## Crystals that contain yttrium: band gap and mean nearest-neighbour distance

The table lists band gap and mean nearest-neighbour distance for 9 crystals that contain yttrium. All values were calculated at the r2SCAN level with the unnamed plane-wave code. The data say nothing about whether the crystals can be prepared. Some of them are purely hypothetical.

| crystal | structure | band gap (eV) | mean nearest-neighbour distance (Å) |
|---|---|---|---|
| YPtSb | half-Heusler | 0.46 | 2.85 |
| Y2Si | R-3m | 0.00 | 2.84 |
| YIn4N5 | I4/mmm | 0.30 | 2.29 |
| YSc3BN5 | R3m | 0.33 | 2.19 |
| Y2Hf2O7 | C2/m | 4.90 | 2.01 |
| YScNb2O8 | P2 | 4.05 | 1.95 |
| La2YCu3O6 | C2/m | 2.80 | 1.95 |
| YTaO4 | Pmn2_1 | 4.97 | 1.94 |
| Y2CdSiO6 | R-3 | 4.26 | 1.93 |

Mean nearest-neighbour distance: maximum 2.85 Å for YPtSb, minimum 1.93 Å for Y2CdSiO6. A larger band gap mostly goes with a smaller mean nearest-neighbour distance. YPtSb departs from the tendency relative to YIn4N5: band gap 0.46 eV against 0.30 eV, mean nearest-neighbour distance 2.85 Å against 2.29 Å. Its mean nearest-neighbour distance is thus larger although its band gap is larger.